The table reports distance to the site's neighbours and maximum gap near the Fermi level for 19 point defects in crystals that contain bismuth. These values were not measured but calculated, with PBE in VASP.

| crystal | crystal structure | defect | mean distance to neighbours (Å) | max. gap near the Fermi level (eV) |
|---|---|---|---|---|
| LaScAlBiO6 | R3 | Sn-doped, cell of 40 atoms | 2.0823 | 2.42 |
| BiSbSe3 | – | 25% Mn, sheet | 2.6452 | 0.28 |
| TlBiS2 | R-3m | 12.5% P, +1.5% biaxial strain in the (0001) plane | 3.0065 | 0.28 |
| NaBiO3 | R-3 | Hg-doped, cell of 30 atoms | 2.4572 | 0.39 |
| LiBiO3 | R-3c | 8.33% N | 2.1564 | 0.37 |
| YAl2BiO6 | R32 | Sr-doped, cell of 40 atoms | 2.4345 | 2.61 |
| ScBiSb2Te3Se3 | – | Pb-doped, sheet, cell of 20 atoms | 3.1441 | 0.82 |
| BiSb3Te3S3 | – | Cl-doped, sheet, cell of 20 atoms | 3.0879 | 0.66 |
| TiWBi2O8 | C2 | 6.25% N | 1.9825 | 1.21 |
| NaBiTeSe | P3m1 | Pb-doped, cell of 32 atoms | 3.0958 | 0.85 |
| BiSbTe3 | – | S-doped, sheet, cell of 20 atoms | 2.7552 | 0.80 |
| BaMg2Bi2 | P-3m1 | K-doped, cell of 30 atoms | 3.5937 | 0.50 |
| Bi2Sb2Te3S3 | – | Hf-doped, sheet, cell of 20 atoms | 2.7705 | 0.79 |
| Bi2SeO2 | I4/mmm | Hf-doped, cell of 25 atoms | 2.0785 | 0.68 |
| Bi2Sb2Te5Se | – | 10% I, sheet | 3.2591 | 0.60 |
| Li2NbBiO6 | R-3 | 16.7% P | 2.4122 | 0.54 |
| CaBi2O4 | Imma | Sb-doped, cell of 28 atoms | 2.2199 | 1.70 |
| BiFeO3 | R3c | Co-doped, cell of 30 atoms | 2.0580 | 0.34 |
| Bi2Sb2Te4SeS | – | Pb-doped, sheet, cell of 20 atoms | 3.1922 | 0.74 |

Within this set, the distance to the site's neighbours cannot be inferred from the maximum gap near the Fermi level, as no clear trend connects the two.